The table holds mean nearest-neighbour distance and formation energy for 16 crystals of space group Cm. The values come from PBEsol calculations run in Quantum ESPRESSO. Mean atomic mass comes from the formula alone, not from the calculations.

| crystal | mean nearest-neighbour distance (Å) | formation energy (eV/atom) | mean atomic mass (u) |
|---|---|---|---|
| CdSnPbTe3 | 3.071 | -0.30 | 136.9 |
| MgZnHg3Te5 | 2.736 | -0.30 | 132.9 |
| In2SbAs | 2.683 | -0.13 | 106.6 |
| In5Sb2As3 | 2.672 | -0.13 | 104.2 |
| Cd4TeSeS2 | 2.582 | -0.52 | 90.0 |
| In4SbAsP2 | 2.587 | -0.15 | 89.7 |
| Co2NiPt5Si8 | 2.316 | -0.71 | 86.0 |
| AlSb | 2.742 | 0.14 | 74.4 |
| Ga3In3Sb2N4 | 2.132 | 0.00 | 71.1 |
| Ca4TeSe3 | 2.836 | -1.62 | 65.6 |
| TaNb4N5 | 2.211 | -1.37 | 62.3 |
| TaNb5N10 | 1.987 | -1.04 | 49.1 |
| Nb3AlC2N2 | 2.148 | -0.58 | 44.7 |
| AlGa5P3N3 | 2.048 | -0.43 | 42.5 |
| Si3GeC2 | 1.971 | 0.17 | 30.2 |
| CrAlB3 | 1.943 | -0.12 | 22.3 |

Mean nearest-neighbour distance ranges from 1.943 Å for CrAlB3 to 3.071 Å for CdSnPbTe3. Mean atomic mass and mean nearest-neighbour distance tend to rise together in this table. Compare Cd4TeSeS2 with Ca4TeSe3: mean atomic mass 90.0 u against 65.6 u, mean nearest-neighbour distance 2.582 Å against 2.836 Å. The mean atomic mass of Cd4TeSeS2 is higher, yet its mean nearest-neighbour distance is smaller. The trend fails for In5Sb2As3 and AlSb as well: although In5Sb2As3 has the higher mean atomic mass of the two (104.2 u, compared with 74.4 u for AlSb), its mean nearest-neighbour distance of 2.672 Å is smaller than the 2.742 Å of AlSb.